Maximum gap near the Fermi level and maximum atomic spin moment across nickel-doped crystals

What follows are the calculated maximum gap near the Fermi level and maximum atomic spin moment of 12 nickel-doped crystals. The method was HSE06, and the program was VASP. These calculations start from structures relaxed with r2SCAN.

| crystal | crystal structure | defect | max. gap near the Fermi level (eV) | max. spin moment of an atom (μB) |
|---|---|---|---|---|
| MnF2 | P4_2/mnm | Ni-doped, cell of 24 atoms | 4.81 | 4.632 |
| Ga4CdO7 | C2/c | Ni-doped, cell of 24 atoms | 3.10 | 2.064 |
| GaN | wurtzite | Ni-doped, cell of 36 atoms | 2.22 | 1.887 |
| LiNbO3 | R-3 | Ni-doped, cell of 40 atoms | 4.24 | 1.576 |
| PbS | rock salt | Ni-doped, cell of 32 atoms | 0.98 | 1.529 |
| ZnS | zinc blende | Ni-doped, cell of 32 atoms | 1.13 | 1.503 |
| SiS2 | I-42d | Ni-doped, cell of 24 atoms | 2.30 | 1.127 |
| ZnSnP2 | I-42d | Ni-doped, cell of 40 atoms | 0.61 | 1.026 |
| GaInTe2 | I4/mcm | Ni-doped, cell of 32 atoms | 0.51 | 1.011 |
| ZnAl2O4 | spinel | Ni-doped, cell of 56 atoms | 2.44 | 0.980 |
| Cu2ZnSnSe4 | I-4 | Ni-doped, cell of 32 atoms | 0.58 | 0.946 |
| InCuSe2 | I-42d | Ni-doped, cell of 32 atoms | 0.54 | 0.929 |

In most cases, the crystals with the larger maximum gap near the Fermi level also show the larger maximum atomic spin moment. Ni-doped ZnAl2O4 and Ni-doped PbS go against this tendency. Ni-doped ZnAl2O4 has the larger maximum gap near the Fermi level, 2.44 eV against 0.98 eV. Yet its maximum atomic spin moment is smaller, 0.980 μB against 1.529 μB. Ni-doped MnF2 has the largest maximum gap near the Fermi level in the table. The smallest belongs to Ni-doped GaInTe2. Among the crystals, 3 contain oxygen. Their mean maximum gap near the Fermi level is 3.26 eV, compared with 1.52 eV for the others.